The band gap and electron affinity of 15 films with (11-20) faces were calculated with PBE in SIESTA, and the results are collected in the following table. We start from structures that had already been relaxed with PBEsol.

```
crystal            crystal structure    film  band gap (eV)  electron affinity (eV)
Al2SbP(11-20)                    R3m   8.2 Å            0.9                    4.09
MgTiAu2Ge2(11-20)                R3m   4.3 Å            0.2                    4.16
Si3C(11-20)                     P3m1   6.7 Å            0.2                    4.43
La3YO6(11-20)                   P3m1   7.7 Å            3.3                    0.52
ScAlInN3(11-20)                 P3m1   6.2 Å            0.4                    3.88
GeSn2C(11-20)                    R3m   5.9 Å            0.2                    4.01
NaNbO3(11-20)                    R3c  11.0 Å            2.5                    3.78
Zn2HgTe2Se(11-20)               P3m1   8.6 Å            1.6                    3.52
Be3HgSe2S2(11-20)                R3m   9.1 Å            1.4                    3.78
AlGaIn3As5(11-20)                R3m   8.4 Å            1.2                    3.74
KSbO3(11-20)                     R-3  10.8 Å            2.4                    3.75
LiTaO3(11-20)                    R3c   7.7 Å            3.0                    3.86
Si3GeSnC3(11-20)                 R3m   6.7 Å            0.2                    4.20
Al2GaAsP2(11-20)                P3m1   5.9 Å            0.4                    4.94
K4ZnP2(11-20)                   R-3m  13.9 Å            0.6                    1.58
```

The band gap and the electron affinity tend to move in opposite directions: where the band gap is larger, the electron affinity is usually smaller. A case that runs against it is LiTaO3(11-20), whose band gap of 3.0 eV exceeds the 0.6 eV of K4ZnP2(11-20), while its electron affinity of 3.86 eV is larger than the value for K4ZnP2(11-20), 1.58 eV. The 4 crystals that contain oxygen have a mean band gap of 2.8 eV, while the others average 0.7 eV.